Using the chgnet package at the CHGNet 0.3.0+D3(BJ) level, I obtained the distance to the site's neighbours and change in volume per atom of 12 point defects in crystals that contain barium, as listed below.

| crystal | crystal structure | defect | mean distance to neighbours (Å) | change in volume (%) |
|---|---|---|---|---|
| BaAlBO3F2 | P-62c | 25% La | 2.756 | −2.245 |
| BaZrO3 | cubic perovskite | Hf-doped, cell of 40 atoms | 2.096 | −0.426 |
| BaClF | P4/nmm | S-doped, cell of 24 atoms | 3.305 | −0.344 |
| Ba4Ta2O9 | P6_3/m | Mo-doped, cell of 30 atoms | 1.907 | −0.320 |
| Ba5SrO6 | C2/m | Rb-doped, cell of 24 atoms | 2.903 | 0.550 |
| BaSrMgTeO6 | F-43m | 16.7% N | 2.083 | 0.603 |
| BaCd2P2 | P-3m1 | As-doped, cell of 30 atoms | 2.751 | 0.809 |
| BaSi6N8O | Imm2 | V-doped, cell of 32 atoms | 1.799 | 1.183 |
| BaSrTi2O6 | Pmm2 | Hf-doped, cell of 40 atoms | 2.064 | 1.881 |
| BaAl2O4 | P6_322 | Cd-doped, cell of 42 atoms | 2.121 | 2.950 |
| Ba2LaNbO6 | C2/m | 8.33% Cl | 2.656 | 5.285 |
| BaMgF4 | Cmc2_1 | 12.5% Cl | 2.367 | 9.827 |

Among these crystals, the distance to the site's neighbours of S-doped BaClF is largest, at 3.305 Å, while that of V-doped BaSi6N8O is smallest, at 1.799 Å. The distance to the site's neighbours and the change in volume per atom do not appear to be related in any clear way here. Of the crystals in the table, 3 contain fluorine. Their mean distance to the site's neighbours is 2.809 Å, against 2.264 Å for the remaining ones.